Crystals of space group P2_1/c that contain oxygen: mean nearest-neighbour distance, formation energy and band gap

The values in the following table are the mean nearest-neighbour distance, formation energy and band gap of 10 crystals of space group P2_1/c that contain oxygen. I obtained them from vdW-DF-C09 calculations carried out in SIESTA 5.4.2. Of the quantities listed, only the mean atomic mass is not a calculated value, because it is given by the formula.

<table>
<tr><th>crystal</th><th>mean nearest-neighbour distance (Å)</th><th>formation energy (eV/atom)</th><th>band gap (eV)</th><th>mean atomic mass (u)</th></tr>
<tr><td>TiO2</td><td>1.921</td><td>-3.39</td><td>2.13</td><td>26.6</td></tr>
<tr><td>Ca2ZnWO6</td><td>2.019</td><td>-2.89</td><td>3.11</td><td>42.5</td></tr>
<tr><td>WO2</td><td>2.033</td><td>-1.93</td><td>0.00</td><td>71.9</td></tr>
<tr><td>Ag3O4</td><td>2.059</td><td>-0.17</td><td>0.00</td><td>55.4</td></tr>
<tr><td>Sr2ZnWO6</td><td>2.060</td><td>-2.91</td><td>3.01</td><td>52.0</td></tr>
<tr><td>HfO2</td><td>2.073</td><td>-3.83</td><td>3.99</td><td>70.2</td></tr>
<tr><td>ZrO2</td><td>2.085</td><td>-3.76</td><td>3.63</td><td>41.1</td></tr>
<tr><td>Ca2TaBiO6</td><td>2.104</td><td>-2.72</td><td>0.26</td><td>56.6</td></tr>
<tr><td>Sr2TaBiO6</td><td>2.145</td><td>-2.71</td><td>0.00</td><td>66.1</td></tr>
<tr><td>Ba2TaBiO6</td><td>2.195</td><td>-2.72</td><td>0.00</td><td>76.1</td></tr>
</table>

A higher formation energy mostly goes with a smaller band gap in this table. Compare Ca2ZnWO6 and TiO2. Although the formation energy of Ca2ZnWO6 (-2.89 eV/atom) is higher than that of TiO2 (-3.39 eV/atom), the band gap of Ca2ZnWO6 (3.11 eV) is larger than that of TiO2 (2.13 eV). The 3 crystals that contain tantalum have a mean band gap of 0.09 eV. The others average 2.27 eV.